Computed distance to the site's neighbours, change in volume per atom and density of states near the Fermi level for a set of point defects in crystals that contain nitrogen

For 7 point defects in crystals that contain nitrogen, the distance to the site's neighbours, change in volume per atom and density of states near the Fermi level were calculated with WC, using SIESTA. The results are given in the table below.

```
crystal,crystal structure,defect,mean distance to neighbours (Å),change in volume (%),DOS within 0.4 eV of the Fermi level (states/eV per atom)
InBSbN,P3m1,"25% Si, −1.2% biaxial strain in the (0001) plane",1.958,4.13,0.18
W4MoN5,Amm2,12.5% Zr,2.229,1.50,0.47
Ta4NbN5,P-6m2,20% C,2.217,1.06,0.27
HfTi4N5,R-3m,20% O,2.240,0.35,0.43
TaV2N3,P-6m2,8.33% O,2.105,0.18,0.16
Ga2PN,P3m1,5.56% Si,1.795,-0.10,0.06
GaIn3AsN3,Pm,16.7% Cd,2.218,-1.37,0.10
```

In most cases, a higher density of states near the Fermi level goes together with a larger distance to the site's neighbours. Comparing InBSbN with 25% Si with GaIn3AsN3 with 16.7% Cd shows an exception. The density of states near the Fermi level of InBSbN with 25% Si is higher (0.18 states/eV per atom against 0.10 states/eV per atom), while its distance to the site's neighbours is smaller (1.958 Å against 2.218 Å).